Calculated band gap and density of crystals that contain oxygen

Calculations with LDA in SIESTA give the band gap and density of the 14 crystals that contain oxygen listed below. Whether every crystal here can actually be made is not answered by these calculations. Some are known only on paper.

| crystal | band gap (eV) | density (g/cm³) |
|---|---|---|
| CrPbO3 (cubic perovskite) | 0.000 | 9.31 |
| SrAuO2 (P4/mmm) | 0.000 | 9.10 |
| SrRu2PbO6 (Amm2) | 0.000 | 8.34 |
| WO3 (P-42_1m) | 0.827 | 7.07 |
| WSO2 (P4/mmm) | 0.000 | 6.22 |
| Sr2ZrPdO6 (Fm-3m) | 1.398 | 6.22 |
| WC3O8 (C2) | 0.000 | 5.42 |
| MnNiAs2O6 (R3m) | 0.316 | 5.30 |
| ScAl2GaO6 (R3) | 4.610 | 4.71 |
| SrCaTi2O6 (Fm-3m) | 1.821 | 4.69 |
| GeO2 (P3_121) | 3.110 | 4.60 |
| CaLi2SnO4 (P-3m1) | 0.000 | 3.91 |
| MgSiO3 (R-3) | 6.346 | 3.87 |
| TiSiO4 (P-6m2) | 3.969 | 1.91 |

Crystals with a larger band gap mostly have a lower density. Sr2ZrPdO6 and CaLi2SnO4 go against the tendency. With 1.398 eV against 0.000 eV, the band gap of Sr2ZrPdO6 is larger, while its density, 6.22 g/cm³, is higher than that of CaLi2SnO4, 3.91 g/cm³.